The product of resistivity and mean free path, Drude plasma energy and formation energy were calculated for 8 crystals of space group P4/mmm. The method is r2SCAN. The program is the unnamed code.

```
crystal	resistivity × mean free path (×10⁻¹⁶ Ω m²)	Drude plasma energy (eV)	formation energy (eV/atom)
InAuPd2	24.398	4.003	-0.481
Sc2GaAg	12.420	4.356	-0.498
TiNbRu2	10.782	4.695	-0.553
NbCo2Rh	10.137	4.806	-0.169
Ta2IrW	10.771	5.065	-0.356
AgRu3	5.124	6.930	0.380
HfTiB2	6.645	7.118	-0.380
TaVW2	6.024	7.691	-0.033
```

The Drude plasma energy and the product of resistivity and mean free path tend to move in opposite directions. A higher Drude plasma energy mostly goes with a smaller product of resistivity and mean free path. Ta2IrW is an exception. Its Drude plasma energy is higher than that of NbCo2Rh (5.065 eV against 4.806 eV). But its product of resistivity and mean free path is larger: 10.771 ×10⁻¹⁶ Ω m² against 10.137 ×10⁻¹⁶ Ω m².